Table of mean nearest-neighbour distance and density for crystals of two elements

For 14 crystals of two elements we computed the mean nearest-neighbour distance and density with r2SCAN in the unnamed code, and the results are collected in the table. Unlike the other columns, the mean atomic mass needs no calculation. It follows from the formula.

```
crystal               mean nearest-neighbour distance (Å)  density (g/cm³)  mean atomic mass (u)
BaPb3 (R-3m)                                        3.383            9.211                   190
Ag3Sn (Pmmn)                                        2.952            9.754                   111
BaAu5 (P6/mmm)                                      2.894           13.352                   187
Pd2Pt7 (P-31m)                                      2.770           19.189                   175
Ti3Sn (Pm-3n)                                       2.691            6.098                    66
AlGa (Cmcm)                                         2.682            4.414                    48
GaSb (wurtzite)                                     2.652            5.517                    96
Ti2Si (P-62m)                                       2.579            4.377                    41
CoCu (CsCl type)                                    2.438            9.112                    61
Al2Co (antifluorite)                                2.431            4.239                    38
AlP (zinc blende)                                   2.372            2.341                    29
SiSe2 (P3_221)                                      2.297            4.002                    62
Cu2O (antifluorite)                                 2.205            7.199                    48
TiN (rock salt)                                     2.116            5.420                    31
```

If you compare two crystals from the table, the one with the larger mean nearest-neighbour distance usually also has the higher mean atomic mass. An example that breaks the trend is Ti2Si, which has a larger mean nearest-neighbour distance than SiSe2 (2.579 Å and 2.297 Å) but a mean atomic mass that is lower (41 u and 62 u). The largest mean nearest-neighbour distance belongs to BaPb3 (3.383 Å), the smallest mean nearest-neighbour distance to TiN (2.116 Å).